**Crystals that contain aluminium: minimum direct gap, density and volume per atom**

Calculations with SCAN in VASP 6.6.1 gave the minimum direct gap, density and volume per atom listed here for 14 crystals that contain aluminium.

```
crystal            minimum direct gap (eV)  density (g/cm³)  volume per atom (Å³)
GaAlP2 (P-4m2)                         2.0            3.237                  20.3
SrAlSnH (P3m1)                         1.4            4.348                  22.4
AlBAs2 (R3m)                           0.9            4.286                  18.2
YAlO3 (R32)                            4.9            4.813                  11.3
Al4C3 (R-3m)                           2.3            3.004                  11.4
GaAlN2 (P3m1)                          3.3            4.758                  10.9
Al6As3P2N (P3m1)                       0.5            3.241                  19.8
Al3InO6 (R3)                           4.5            5.167                   9.4
AlInAsP (P3m1)                         1.2            4.271                  24.1
AlGa2In3N6 (P31m)                      0.9            6.215                  13.2
ZnAlSbS (R3m)                          0.2            4.176                  24.5
Al3GaSb4 (P-4m2)                       1.0            4.531                  29.2
AlInO3 (Cm)                            2.7            5.716                  11.0
Al2CdTe4 (spinel)                      1.2            5.507                  29.2
```

The 3 crystals that contain oxygen have a mean volume per atom of 10.6 Å³, the others one of 20.3 Å³. A larger minimum direct gap is, as a rule, accompanied by a smaller volume per atom. The tendency does not hold for Al2CdTe4 and Al6As3P2N. Although the minimum direct gap of Al2CdTe4, 1.2 eV, is larger than that of Al6As3P2N, 0.5 eV, its volume per atom of 29.2 Å³ is larger than the 19.8 Å³ of Al6As3P2N.

These results do not establish that every listed crystal can be synthesized. Some are known only from calculations.